Here are 7 crystals that contain phosphorus together with their minimum direct gap, effective hole mass and formation energy. These values are calculated, not measured: the method is r2SCAN, and the program is VASP 6.6.1.

```
crystal           minimum direct gap (eV)  hole mass (mₑ)  formation energy (eV/atom)
In3AsP2 (Pmm2)                      0.664             0.1                     -0.3726
GaIn4P5 (R3m)                       0.865             0.2                     -0.3750
Ga3In4AsP6 (Cm)                     1.199             0.2                     -0.4100
AlGa4As4P (Imm2)                    1.426             0.2                     -0.5053
BaMg2AsP (P4mm)                     1.627             0.6                     -1.0510
Lu2BeP2S (P-6m2)                    1.745             0.4                     -1.1932
Zn2PHO5 (P-1)                       4.088             3.1                     -1.9572
```

The order by formation energy and the order by minimum direct gap run exactly opposite to each other here.